### Values of density, mean nearest-neighbour distance and lattice parameter c calculated for crystals of space group I-42m that contain sulfur

Listed below are the density, mean nearest-neighbour distance and lattice parameter c of 6 crystals of space group I-42m that contain sulfur, as calculated with AM05 using VASP 6.6.1.

| crystal | density (g/cm³) | mean nearest-neighbour distance (Å) | c (Å) |
|---|---|---|---|
| Zn2AlCuS4 | 3.862 | 2.29 | 10.6164 |
| Zn2GaCuS4 | 4.312 | 2.29 | 10.6137 |
| Zn2InCuS4 | 4.507 | 2.32 | 10.9072 |
| Cu2ZnSnS4 | 4.658 | 2.31 | 10.7927 |
| Cu3SbS4 | 4.794 | 2.29 | 10.6681 |
| Cu2HgSnS4 | 5.666 | 2.34 | 10.9168 |

The lattice parameter c ranges from 10.6137 Å for Zn2GaCuS4 to 10.9168 Å for Cu2HgSnS4. The lattice parameters c and mean nearest-neighbour distances in the table are broadly correlated: crystals with a larger lattice parameter c mostly show a larger mean nearest-neighbour distance. Along the series Zn2AlCuS4 10.6164 Å, Zn2GaCuS4 10.6137 Å, Zn2InCuS4 10.9072 Å, in which one element is replaced by the one below it in the same group, the lattice parameter c does not change monotonically. The calculations do not establish that each of these crystals can be made, and several are known only as hypothetical structures.